Results for point defects in crystals that contain gallium: substitution energy and maximum gap near the Fermi level

The table below holds the substitution energy and maximum gap near the Fermi level of 15 point defects in crystals that contain gallium, obtained from PBE calculations performed in SIESTA 5.4.2.

<table>
<tr><th>crystal</th><th>crystal structure</th><th>defect</th><th>substitution energy (eV)</th><th>max. gap near the Fermi level (eV)</th></tr>
<tr><td>Al3Ga2InN6</td><td>P1</td><td>Fe-doped, cell of 36 atoms</td><td>3.511</td><td>1.157</td></tr>
<tr><td>Al3Ga2InAs6</td><td>Cm</td><td>C-doped, cell of 24 atoms</td><td>2.916</td><td>0.543</td></tr>
<tr><td>AlGa2SbAs2</td><td>Cm</td><td>Bi-doped, cell of 36 atoms</td><td>0.534</td><td>0.276</td></tr>
<tr><td>AlGaIn2O6</td><td>P-6m2</td><td>Si-doped, cell of 30 atoms</td><td>-0.888</td><td>1.385</td></tr>
<tr><td>AlGa2N3</td><td>P3m1</td><td>Si-doped, cell of 24 atoms</td><td>0.412</td><td>2.252</td></tr>
<tr><td>AlGaGeO5</td><td>Pc</td><td>Sn-doped, cell of 32 atoms</td><td>2.517</td><td>2.193</td></tr>
<tr><td>GaInO3</td><td>Cm</td><td>Al-doped, cell of 30 atoms</td><td>-2.450</td><td>1.093</td></tr>
<tr><td>GaAlSb2</td><td>R3m</td><td>Cd-doped, cell of 28 atoms</td><td>0.798</td><td>0.346</td></tr>
<tr><td>Al5GaN6</td><td>P31m</td><td>As-doped, cell of 36 atoms</td><td>4.990</td><td>2.386</td></tr>
<tr><td>Ga2In5P7</td><td>Imm2</td><td>Sn-doped, cell of 28 atoms</td><td>1.065</td><td>0.348</td></tr>
<tr><td>GaAl3N4</td><td>Pmc2_1</td><td>In-doped, cell of 32 atoms</td><td>3.610</td><td>3.024</td></tr>
<tr><td>Rb2KGaF6</td><td>Fm-3m</td><td>Na-doped, cell of 40 atoms</td><td>0.145</td><td>5.748</td></tr>
<tr><td>InGaZnO4</td><td>R3m</td><td>F-doped, cell of 28 atoms</td><td>-0.345</td><td>0.977</td></tr>
<tr><td>AlGaInN3</td><td>Cm</td><td>Cd-doped, cell of 36 atoms</td><td>1.813</td><td>0.992</td></tr>
<tr><td>AlGa3O6</td><td>Cm</td><td>S-doped, cell of 30 atoms</td><td>4.009</td><td>1.349</td></tr>
</table>

The substitution energy and the maximum gap near the Fermi level show no clear relation in this table.

Defect energies are referenced to the pure elements as reservoirs for exchanged atoms, and all defects are neutral.